The following 6 phosphorus-doped crystals were calculated with PBE in the unnamed code. The table gives their change in volume per atom, distance to the site's neighbours and substitution energy.

| crystal | crystal structure | defect | change in volume (%) | mean distance to neighbours (Å) | substitution energy (eV) |
|---|---|---|---|---|---|
| HfSiO4 | I4_1/amd | P-doped, cell of 36 atoms | 4.33 | 2.069 | 8.384 |
| Cu2S | Cmcm | P-doped, cell of 24 atoms | -0.14 | 2.237 | 0.545 |
| GaInN2 | Cm | P-doped, cell of 36 atoms | 3.35 | 2.342 | 1.101 |
| HfTa2C3 | Immm | P-doped, cell of 30 atoms | 2.99 | 2.432 | 1.698 |
| Cd3Hg2Se2S3 | R3m | P-doped, cell of 40 atoms | -0.05 | 2.522 | 2.109 |
| GeSb2Te4 | R3m | P-doped, cell of 28 atoms | -3.00 | 2.658 | 0.659 |

Across the table, P-doped HfSiO4 is at the top end of the substitution energy range with 8.384 eV, and P-doped Cu2S is at the bottom end with 0.545 eV. Ranked by substitution energy, the crystals largely follow the same ranking in change in volume per atom, but the match is not exact. One exception is P-doped Cd3Hg2Se2S3 compared with P-doped GaInN2. Its substitution energy of 2.109 eV exceeds the 1.101 eV of P-doped GaInN2, while its change in volume per atom of -0.05 % is smaller than the 3.35 % of P-doped GaInN2.